I calculated the volume per atom, formation energy and density of 9 crystals that contain oxygen with SevenNet-l3i5 in SevenNet and list the results in the table below. The mean atomic mass is taken from the formula of each crystal and does not come from the computations.

```
crystal,volume per atom (Å³),formation energy (eV/atom),density (g/cm³),mean atomic mass (u)
GeO2 (P6_422),16.782,-1.56,3.451,35
MgZn2O3 (C2),12.343,-1.83,4.553,34
Zr2SnPb3O9 (Amm2),14.928,-2.08,7.911,71
SiGeO4 (P321),17.225,-2.19,2.646,27
CuScO2 (P6_3/mmc),13.043,-2.38,4.472,35
HfSnO4 (P2_1/m),11.952,-2.51,8.364,60
SiO2 (I-4m2),21.375,-2.77,1.556,20
KSrZrNbO6 (F-43m),14.097,-2.84,4.793,41
Lu2TaNbO8 (C2),12.062,-3.20,8.625,63
```

At the upper end of the volume per atom values lies SiO2 with 21.375 Å³. At the lower end lies HfSnO4 with 11.952 Å³. Crystals with a higher density tend to have a smaller volume per atom.

Compare Zr2SnPb3O9 and MgZn2O3. The density of Zr2SnPb3O9 is higher (7.911 g/cm³ against 4.553 g/cm³), but its volume per atom is larger (14.928 Å³ against 12.343 Å³), contrary to the tendency. Density is the mean atomic mass divided by the volume per atom. Thus Zr2SnPb3O9, with a mean atomic mass of 71 u against 34 u for MgZn2O3, ends up denser although it has the larger volume per atom.